Listed are 16 point defects in crystals that contain fluorine together with their maximum atomic spin moment, change in volume per atom and distance to the site's neighbours. The values were calculated in the unnamed code with r2SCAN.

```
crystal      crystal structure                      defect  max. spin moment of an atom (μB)  change in volume (%)  mean distance to neighbours (Å)
MnF2                  P4_2/mnm  Bi-doped, cell of 24 atoms                               4.3                 5.650                            2.412
MgF2                    rutile   S-doped, cell of 24 atoms                               0.5                 7.030                            2.357
Cs2YAgF6                 Fm-3m  Cd-doped, cell of 40 atoms                               0.2                 1.456                            2.481
CaF2                  fluorite  Mn-doped, cell of 24 atoms                               4.6                -1.910                            2.285
Cs2Tl2Cl3F3                R3m  Pb-doped, cell of 30 atoms                               0.2                 0.552                            2.605
HfNF              half-Heusler   Y-doped, cell of 48 atoms                               0.1                 1.340                            2.322
ZrZnF6                   Fm-3m                     4.17% O                               0.8                 0.387                            2.017
MnNiF6                     R-3  Sn-doped, cell of 32 atoms                               2.7                 3.186                            1.964
GaF3                      R-3c  Hg-doped, cell of 32 atoms                               0.3                 3.014                            2.146
NiSnF6                     R-3  Pt-doped, cell of 32 atoms                               1.8                -2.183                            1.956
Cs2SiF6                  Fm-3m  Sb-doped, cell of 36 atoms                               0.2                 2.948                            2.037
MgRhF6                     R-3  Bi-doped, cell of 32 atoms                               0.6                 3.987                            2.121
KBe2BO3F2                  R32   P-doped, cell of 36 atoms                               0.2                 9.227                            1.862
MgCrF6                     R-3  In-doped, cell of 32 atoms                               1.5                 4.392                            2.061
ZrCoF6                   Fm-3m  Ta-doped, cell of 32 atoms                               2.5                 0.727                            1.906
LiAuF6                     R-3  Ni-doped, cell of 32 atoms                               0.4                -2.548                            1.760
```

The values of the distance to the site's neighbours and of the change in volume per atom appear largely unrelated in the present selection. Although the distance to the site's neighbours of Sn-doped MnNiF6 (1.964 Å) is close to that of Pt-doped NiSnF6 (1.956 Å), their change in volume per atom values, 3.186 % and -2.183 %, are distinctly different.